# Point defects in crystals that contain zinc, computed maximum shift of a host atom, defect formation energy and outward shift of the neighbours

This table holds maximum shift of a host atom, defect formation energy and outward shift of the neighbours for 14 point defects in crystals that contain zinc, all calculated in UPET at the PET-MAD-S 1.6 level.

| crystal | crystal structure | defect | max. shift of a host atom (Å) | defect formation energy (eV) | mean outward shift of neighbours (Å) |
|---|---|---|---|---|---|
| Zn5HgTe6 | P3m1 | Te vacancy (site 4 of 6), cell of 35 atoms | 0.793 | 1.614 | -0.474 |
| MgZnSeS | P3m1 | Se vacancy (next to 1 Mg and 3 Zn), cell of 47 atoms | 0.885 | 4.242 | -0.208 |
| Zn2CdSeS2 | I-4m2 | Cd vacancy, cell of 29 atoms | 0.157 | 3.926 | -0.149 |
| CaZn4CdGe2 | R-3m | Ge vacancy, cell of 31 atoms | 0.186 | 0.891 | -0.144 |
| ZnCd6S7 | Cm | Cd vacancy (site 4 of 6), cell of 27 atoms | 0.174 | 4.302 | -0.116 |
| ZnCd2Se2S | I-4m2 | Se vacancy, cell of 29 atoms | 0.764 | 3.037 | -0.108 |
| Zn4Te2SeS | P-42m | S-on-Se antisite, cell of 32 atoms | 0.087 | -0.134 | -0.087 |
| ZnPt3 | Cu3Au type | Pt vacancy, cell of 31 atoms | 0.101 | 1.522 | -0.057 |
| Li2Zn | R3m | Li vacancy (site 2 of 2), cell of 26 atoms | 0.110 | 0.509 | -0.041 |
| ScZn12 | I4/mmm | Zn vacancy (14-fold site), cell of 25 atoms | 0.073 | 0.729 | -0.025 |
| MgZnO2 | P3m1 | Mg-on-Zn antisite (site 2 of 2), cell of 32 atoms | 0.017 | -2.437 | -0.006 |
| ZnSnTeC | R3m | Sn-on-Zn antisite, cell of 28 atoms | 0.180 | 1.775 | 0.049 |
| ZnAg6Sn | Pmm2 | Sn-on-Zn antisite, cell of 32 atoms | 0.069 | 0.158 | 0.062 |
| ZnS | zinc blende | S-on-Zn antisite, cell of 32 atoms | 0.155 | 6.723 | 0.132 |

Defect formation energy and maximum shift of a host atom tend to rise together: where defect formation energy is higher, maximum shift of a host atom is usually larger. An exception: the S-on-Zn antisite in ZnS has a higher defect formation energy than the Te vacancy in Zn5HgTe6 (6.723 eV, 1.614 eV), while its maximum shift of a host atom of 0.155 Å is smaller than the 0.793 Å of the Te vacancy in Zn5HgTe6. The Cd vacancy in Zn2CdSeS2 is also an exception: it has the higher defect formation energy (3.926 eV against 0.891 eV for the Ge vacancy in CaZn4CdGe2), yet its maximum shift of a host atom is smaller, at 0.157 Å against 0.186 Å. The Se vacancy in MgZnSeS and the Cd vacancy in ZnCd6S7 have nearly the same defect formation energy (4.242 eV, 4.302 eV) but clearly different maximum shift of a host atom (0.885 Å, 0.174 Å). The highest defect formation energy in the table belongs to the S-on-Zn antisite in ZnS (6.723 eV), the lowest to the Mg-on-Zn antisite in MgZnO2 (-2.437 eV). Averaged over the 6 crystals that contain sulfur, defect formation energy is 3.683 eV. Over the remaining crystals it is 0.595 eV.